**Calculated density of states near the Fermi level, distance to the site's neighbours and change in volume per atom of point defects in crystals that contain nitrogen**

Here we look at 14 point defects in crystals that contain nitrogen. Their density of states near the Fermi level, distance to the site's neighbours and change in volume per atom, as listed below, are results of calculations with r2SCAN, performed in the unnamed code.

| crystal | crystal structure | defect | DOS within 0.4 eV of the Fermi level (states/eV per atom) | mean distance to neighbours (Å) | change in volume (%) |
|---|---|---|---|---|---|
| ZrHfN2 | Pm | 16.7% C | 0.3 | 2.2763 | 1.276 |
| WMo3N4 | P3m1 | 4.17% O | 0.4 | 2.2504 | 0.249 |
| TaNbCN | Pmm2 | B-doped, cell of 32 atoms | 0.5 | 2.2673 | 0.726 |
| Hf2InN | P6_3/mmc | Zr-doped, cell of 32 atoms | 0.3 | 2.2908 | 0.278 |
| Mn3N2 | I4/mmm | Fe-doped, cell of 40 atoms | 0.3 | 2.1075 | -0.384 |
| TiNbCN | P-6m2 | 11.1% Mn | 0.4 | 2.1487 | 0.168 |
| YSc4N5 | I4/mmm | Cd-doped, cell of 50 atoms | 0.1 | 2.3864 | -0.580 |
| TaWMo2N4 | P-6m2 | Sn-doped, cell of 32 atoms | 0.3 | 2.3940 | 2.371 |
| Hf2CN | P-3m1 | Bi-doped, cell of 36 atoms | 0.3 | 2.4754 | 2.211 |
| WN | WC type | Sr-doped, cell of 36 atoms | 0.4 | 2.3974 | 3.819 |
| Zr2Hf2CN3 | R3m | S-doped, cell of 32 atoms | 0.2 | 2.5035 | 3.017 |
| In5P3N2 | R3m | Ru-doped, cell of 30 atoms | 0.1 | 1.8421 | -1.857 |
| Nb4N3 | I4/mmm | B-doped, cell of 35 atoms | 0.4 | 2.1878 | 0.990 |
| In6PN5 | P3m1 | Sn-doped, cell of 48 atoms | 0.1 | 2.1217 | 0.172 |

Of the crystals in the table, Sr-doped WN has the largest change in volume per atom, 3.819 %, and Ru-doped In5P3N2 has the smallest, -1.857 %. In most cases, a crystal whose change in volume per atom is larger also has a distance to the site's neighbours that is larger. The trend does not hold for B-doped Nb4N3 and Cd-doped YSc4N5. Although the change in volume per atom of B-doped Nb4N3 is larger (0.990 % compared with -0.580 %), its distance to the site's neighbours of 2.1878 Å is smaller than the 2.3864 Å of Cd-doped YSc4N5. If we separate the 3 crystals that contain indium from the rest, we find an average change in volume per atom of -0.469 % for this group and 1.260 % for the remaining crystals.